**Lattice parameter a, formation energy and isotopically pure lattice thermal conductivity at 300 K of crystals of space group R3m**

All 7 crystals of space group R3m in the table were run with PET-OMat-S in UPET 0.3.1, and the columns give lattice parameter a, formation energy and isotopically pure lattice thermal conductivity at 300 K.

```
crystal,a (Å),formation energy (eV/atom),"lattice thermal conductivity at 300 K, single isotopes (W/(m K))"
Al2Ga3N5,3.17,-0.883,118
Al2In3N5,3.38,-0.443,43
Al2In3P5,4.08,-0.364,27
Al2In3As5,4.24,-0.306,15
Al2In3Sb5,4.57,-0.108,9
Zn5Te4Se,4.31,-0.508,8
Cd5Te4Se,4.63,-0.485,4
```

Crystals with a higher isotopically pure lattice thermal conductivity at 300 K mostly have a smaller lattice parameter a, though not in every case. Not every crystal follows the trend. For Al2In3Sb5 the isotopically pure lattice thermal conductivity at 300 K is 9 W/(m K), higher than the 8 W/(m K) of Zn5Te4Se, and still its lattice parameter a (4.57 Å) is larger than that of Zn5Te4Se (4.31 Å). The highest isotopically pure lattice thermal conductivity at 300 K in the table belongs to Al2Ga3N5 at 118 W/(m K), and the lowest to Cd5Te4Se at 4 W/(m K).